The 6 crystals of space group P-1 in this table are compared by formation energy, Poisson's ratio and Young's modulus. The calculations used MACE-MPA-0+D3(BJ) and were run in MACE.

| crystal | formation energy (eV/atom) | Poisson's ratio | Young's modulus (GPa) |
|---|---|---|---|
| HgSbS3 | -0.0787 | 0.30 | 33 |
| Sb4Te3Se3 | -0.2050 | 0.30 | 37 |
| TeSe3O12 | -0.4913 | 0.21 | 180 |
| In2Ge4O11 | -1.6758 | 0.27 | 59 |
| Ga2Ge4O11 | -1.8502 | 0.22 | 68 |
| Al2Ge4O11 | -2.2129 | 0.24 | 73 |

There is a general tendency for the Young's modulus to be lower where the formation energy is higher. Compare TeSe3O12 (formation energy -0.4913 eV/atom, Young's modulus 180 GPa) with Ga2Ge4O11 (formation energy -1.8502 eV/atom, Young's modulus 68 GPa). The formation energy is higher for TeSe3O12, but the Young's modulus is higher, contrary to the tendency.